Using UPET, the bulk modulus, basal-plane thermal expansion coefficient at 300 K, formation energy and isotopically pure lattice thermal conductivity at 300 K of 9 crystals that contain nitrogen were calculated with PET-OMAD-S. The results are tabulated below.

```
crystal    structure  bulk modulus (GPa)  basal-plane thermal expansion coefficient at 300 K (×10⁻⁶/K)  formation energy (eV/atom)  lattice thermal conductivity at 300 K, single isotopes (W/(m K))
BN          wurtzite               365.2                                                          1.58                       -1.37                                                              1177
Al2GaN3         P3m1               190.1                                                          3.34                       -1.18                                                               137
AlGa2N3         P3m1               185.5                                                          3.73                       -0.90                                                               135
B3AsN2         I-4m2               247.8                                                          5.31                       -0.34                                                               115
AlBN2          P-4m2               261.1                                                          5.52                       -1.09                                                               112
GaAlN2          R-3m               252.7                                                          9.26                       -0.77                                                                17
SrZn2N2        P-3m1               120.3                                                          9.57                       -0.40                                                                 9
YScInN3         P3m1               176.3                                                         10.03                       -1.24                                                                 8
Sc2GaInN4       R-3m               197.0                                                          9.91                       -1.01                                                                 7
```

The basal-plane thermal expansion coefficient at 300 K ranges from 1.58 ×10⁻⁶/K for BN to 10.03 ×10⁻⁶/K for YScInN3. Crystals with a higher isotopically pure lattice thermal conductivity at 300 K mostly have a smaller basal-plane thermal expansion coefficient at 300 K. Not all crystals follow this pattern. For YScInN3, the isotopically pure lattice thermal conductivity at 300 K is 8 W/(m K) and thus higher than the 7 W/(m K) of Sc2GaInN4, while the basal-plane thermal expansion coefficient at 300 K of YScInN3 (10.03 ×10⁻⁶/K) is larger than that of Sc2GaInN4 (9.91 ×10⁻⁶/K). Among the listed crystals, 3 contain boron. Their mean basal-plane thermal expansion coefficient at 300 K is 4.14 ×10⁻⁶/K, compared with 7.64 ×10⁻⁶/K for the rest.